For 10 crystals of space group R-3, the mean nearest-neighbour distance, formation energy, band gap and density were calculated with rev-vdW-DF2 in VASP. The values are given below.

```
crystal  mean nearest-neighbour distance (Å)  formation energy (eV/atom)  band gap (eV)  density (g/cm³)
MgGeO3                                1.9098                      −2.349            3.8             4.87
CrSiS3                                2.2178                      −0.709            0.6             3.15
SnPS3                                 2.2268                      −0.427            1.5             3.40
CrSiSe3                               2.3546                      −0.439            0.7             4.83
AlPSe3                                2.4201                      −0.338            0.0             4.35
MoSn2S6                               2.4659                      −0.540            0.0             4.49
CrSiTe3                               2.5397                      −0.125            0.4             5.62
VSn2Se6                               2.5616                      −0.415            0.0             5.88
GePTe3                                2.6124                       0.092            0.0             5.62
GeSbTe3                               2.6900                      −0.082            0.0             5.92
```

The highest density in the table is found for GeSbTe3 (5.92 g/cm³), the lowest for CrSiS3 (3.15 g/cm³). A higher density tends to go with a larger mean nearest-neighbour distance, though not in every case. MgGeO3 and AlPSe3 run against this. MgGeO3 has the higher density (4.87 g/cm³ against 4.35 g/cm³), but its mean nearest-neighbour distance, 1.9098 Å, is smaller than the 2.4201 Å of AlPSe3. With only one element changing down its group, the density increases throughout: CrSiS3 3.15 g/cm³, CrSiSe3 4.83 g/cm³, CrSiTe3 5.62 g/cm³. MgGeO3 (density 4.87 g/cm³, mean nearest-neighbour distance 1.9098 Å) and CrSiSe3 (density 4.83 g/cm³, mean nearest-neighbour distance 2.3546 Å) match in the one property but not in the other. Split by whether they contain sulfur, the crystals give mean densities of 3.68 g/cm³ (3 crystals) and 5.30 g/cm³ (the rest).